### Calculated density and volume per atom of crystals of space group P4/nmm

Listed below are 10 crystals of space group P4/nmm with their density and volume per atom, as computed with PBEsol in VASP 6.6.1. Unlike the other columns, the mean atomic mass is obtained directly from the formula and not from the calculations.

```
crystal  density (g/cm³)  volume per atom (Å³)  mean atomic mass (u)
Ti2CN              5.264                  9.60                    30
ZrTiC2             5.921                 11.44                    41
TiRh               8.367                 14.96                    75
ScAg               6.467                 19.62                    76
CoRh              11.161                 12.04                    81
Cu2Sn              8.813                 15.44                    82
Cd2SeS             6.599                 21.13                    84
LaZnSbO            6.880                 20.64                    86
Sn                 7.156                 27.55                   119
AgAu              15.077                 16.79                   152
```

A higher mean atomic mass tends to accompany a larger volume per atom, though not in every case. AgAu departs from this tendency: its mean atomic mass is higher than that of Cd2SeS (152 u against 84 u), yet its volume per atom is smaller (16.79 Å³ against 21.13 Å³). Among the crystals, the 3 that contain titanium average 12.00 Å³ in volume per atom, against 19.03 Å³ for the remainder. The largest and smallest values of the volume per atom are those of Sn (27.55 Å³) and Ti2CN (9.60 Å³).